For 16 films that contain gallium, mean nearest-neighbour distance and ionisation energy were calculated with PBE in the unnamed code and are given in the table.

| crystal | crystal structure | film | mean nearest-neighbour distance (Å) | ionisation energy (eV) |
|---|---|---|---|---|
| AlGaIn2Sb4(010) | Cm | 9.1 Å | 2.7308 | 4.6 |
| GaInSb2(11-20) | P3m1 | 9.1 Å | 2.7219 | 4.8 |
| Ca4LiGaAs4(010) | Cm | 4.2 Å | 2.6307 | 4.5 |
| GaInAs2(11-20) | R3m | 10.6 Å | 2.5234 | 4.9 |
| Ga3SbAs2(11-20) | P3m1 | 6.3 Å | 2.5133 | 4.9 |
| Ga3Sb2P(010) | Imm2 | 6.3 Å | 2.5065 | 4.8 |
| AlGaInBSb4(010) | Cm | 10.7 Å | 2.4988 | 4.7 |
| GaInAsP(010) | Cm | 6.2 Å | 2.4607 | 5.3 |
| Ga3As2P(100) | I-4m2 | 10.0 Å | 2.4214 | 5.0 |
| AlGa2P3(010) | – | 12 Å, P at the surface | 2.3607 | 5.5 |
| Ga5As2P3(11-20) | R3m | 4.0 Å | 2.3400 | 5.4 |
| GaInBAs3(11-20) | P3m1 | 3.9 Å | 2.2516 | 5.3 |
| Ga2AsN(11-20) | R3m | 7.3 Å | 2.0642 | 4.9 |
| GaBP2(11-20) | P3m1 | 8.8 Å | 2.0501 | 5.0 |
| AlGaIn2N4(11-20) | P3m1 | 8.4 Å | 1.9543 | 5.3 |
| GaAlN2(11-20) | P3m1 | 9.5 Å | 1.8759 | 5.8 |

Where the ionisation energy was higher, the mean nearest-neighbour distance was mostly smaller. The comparison of GaInAsP(010) with Ga2AsN(11-20) ran the other way. With 5.3 eV against 4.9 eV, GaInAsP(010) had the higher ionisation energy, yet its mean nearest-neighbour distance of 2.4607 Å was larger than the 2.0642 Å of Ga2AsN(11-20). In ionisation energy, the table spanned 4.5 eV (Ca4LiGaAs4(010)) to 5.8 eV (GaAlN2(11-20)). A mean ionisation energy of 4.8 eV was found for the 5 crystals that contain antimony, and of 5.2 eV for the others.